We use UPET 0.3.1 to calculate, with PET-MAD-S 1.6, the density, Debye temperature and bulk modulus of 10 crystals that contain germanium. The table collects the results.

| crystal | structure | density (g/cm³) | elastic Debye temperature (K) | bulk modulus (GPa) |
|---|---|---|---|---|
| Si5Ge5Sn2C2 | R3m | 4.58 | 395 | 83.56 |
| Ge4Pb7C3 | R3m | 8.03 | 193 | 54.08 |
| TiCu4GeS6 | Cm | 4.27 | 302 | 79.13 |
| TaWSi2Ge2 | Amm2 | 10.67 | 483 | 163.79 |
| GeSn6C5 | R3 | 6.57 | 399 | 109.24 |
| Si2Ge3SnN8 | P1 | 5.32 | 659 | 216.06 |
| GeTe | R3m | 5.97 | 219 | 31.01 |
| W2SiGe3 | Amm2 | 11.64 | 474 | 182.45 |
| Ta2NbGe6 | C222 | 10.27 | 437 | 139.83 |
| TiWMo2Ge8 | Pm | 8.80 | 447 | 145.02 |

On the whole, the crystals with the higher Debye temperature also have the higher bulk modulus. The tendency fails for TaWSi2Ge2 against W2SiGe3: the Debye temperature of TaWSi2Ge2 is higher (483 K versus 474 K), and still its bulk modulus is lower (163.79 GPa versus 182.45 GPa).

The Debye temperature is highest for Si2Ge3SnN8 and lowest for Ge4Pb7C3: 659 K against 193 K. The mean Debye temperature comes to 503 K for the 4 crystals that contain silicon, against 333 K for the rest.